Table of surface energy, density of states near the Fermi level and band gap for films that contain aluminium

The table below lists surface energy, density of states near the Fermi level and band gap for 8 films that contain aluminium. All values were calculated at the PBEsol level with VASP 6.6.1.

```
crystal,crystal structure,film,surface energy (J/m²),DOS within 0.2 eV of the Fermi level (states/eV per atom),band gap (eV)
Al6Ag(100),C2/m,8.7 Å,1.158,0.395,0.0
ZnAl4Ni(100),I422,6.0 Å,1.239,0.414,0.0
Al2Pt(111),antifluorite,17.0 Å,1.310,0.416,0.0
Al2CoNi(010),Pmc2_1,4.9 Å,1.743,0.474,0.0
AlNi2As(010),Pmc2_1,5.6 Å,1.073,0.580,0.0
TiAl2CoNi2(010),Amm2,4.0 Å,1.847,0.737,0.0
Y2AlNi2(100),Immm,8.3 Å,1.542,0.882,0.0
AlNiRu(001),Cmcm,5.7 Å,2.294,1.097,0.0
```

The surface energy and the density of states near the Fermi level broadly rise together: a higher surface energy usually comes with a higher density of states near the Fermi level. ZnAl4Ni(100) and AlNi2As(010) do not follow this tendency. ZnAl4Ni(100) has the higher surface energy (1.239 J/m² against 1.073 J/m²), but its density of states near the Fermi level (0.414 states/eV per atom) is lower than that of AlNi2As(010) (0.580 states/eV per atom).